### Table of maximum shift of a host atom, gap between filled and empty levels and defect formation energy, point defects in crystals that contain magnesium

Below, 9 point defects in crystals that contain magnesium with their maximum shift of a host atom, gap between filled and empty levels and defect formation energy, each value calculated at the r2SCAN+rVV10 level in the unnamed code.

```
crystal,crystal structure,defect,max. shift of a host atom (Å),gap between filled and empty levels (eV),defect formation energy (eV)
RbMgF3,cubic perovskite,"Rb vacancy, cell of 39 atoms",0.05,0.00,7.6
KMgF3,cubic perovskite,"K vacancy, cell of 39 atoms",0.07,0.00,7.5
Mg2ZnCdO4,P4/mmm,"Cd-on-Zn antisite, cell of 32 atoms",0.12,1.00,0.6
Mg3BN3,P4/mmm,"Mg vacancy (5-fold site), cell of 55 atoms",0.17,0.00,3.4
MgO,rock salt,"Li interstitial, cell of 55 atoms",0.23,0.00,5.9
Mg6NiO8,Fm-3m,"Mg interstitial, cell of 31 atoms",0.24,0.46,-4.7
MgSn2Pb2Se5,Imm2,"Se vacancy (next to 4 Pb and 2 Sn), cell of 29 atoms",0.25,0.51,2.3
MgPbTeSe,R3m,"Te-on-Mg antisite, cell of 28 atoms",0.64,0.66,3.4
MgMnTeO6,P312,"Te interstitial, cell of 28 atoms",2.09,0.17,6.0
```

Crystals with a larger gap between filled and empty levels tend to have a lower defect formation energy, though not without exceptions. Compare the Te interstitial in MgMnTeO6 with the Mg vacancy in Mg3BN3: gap between filled and empty levels 0.17 eV against 0.00 eV, so the Te interstitial in MgMnTeO6 has the larger gap between filled and empty levels. Its defect formation energy, 6.0 eV, is still higher than the 3.4 eV of the Mg vacancy in Mg3BN3. Only neutral defects are considered, and their energies take the pure elements as the source and sink of atoms.